## Computed values of mean nearest-neighbour distance and minimum direct gap for films with (11-20) faces that contain phosphorus

Calculations with PBEsol in Quantum ESPRESSO gave the mean nearest-neighbour distance and minimum direct gap of 16 films with (11-20) faces that contain phosphorus, which are collected in this table.

```
crystal            crystal structure    film  mean nearest-neighbour distance (Å)  minimum direct gap (eV)
B4PN3(11-20)                    P3m1   5.4 Å                                 1.48                    1.033
B5Sb2AsP2(11-20)                 R3m   6.9 Å                                 2.00                    0.495
GaBP2(11-20)                    P3m1   7.0 Å                                 2.03                    1.131
Al2Ga3P4N(11-20)                 R3m   5.6 Å                                 2.19                    0.566
Ga3In2P5(11-20)                  R3m   4.0 Å                                 2.35                    1.927
Ga2AsP(11-20)                    R3m   7.8 Å                                 2.36                    1.571
AlGa2In2P5(11-20)                R3m   6.0 Å                                 2.38                    0.639
GaIn2P3(11-20)                  P3m1   4.1 Å                                 2.39                    1.973
GaIn3P4(11-20)                   R3m   4.1 Å                                 2.41                    1.965
MgZn2P2(11-20)                 P-3m1   9.8 Å                                 2.43                    0.694
GaTlAsP(11-20)                  P3m1  10.2 Å                                 2.45                    0.610
In5As2P3(11-20)                  R3m   4.2 Å                                 2.51                    1.725
In3SbP2(11-20)                  P3m1   4.3 Å                                 2.54                    1.708
In2SbP(11-20)                    R3m   4.4 Å                                 2.57                    1.612
MgCd2AsP(11-20)                 P3m1   4.2 Å                                 2.60                    0.946
CaCd2P2(11-20)                 P-3m1   8.5 Å                                 2.64                    0.719
```

- The calculated minimum direct gap was largest for GaIn2P3(11-20) (1.973 eV) and smallest for B5Sb2AsP2(11-20) (0.495 eV).
- The minimum direct gap and the mean nearest-neighbour distance appeared unrelated across the table.
- Of the crystals in the table, 7 contain indium. Their minimum direct gap averaged 1.650 eV, whereas the others averaged 0.863 eV.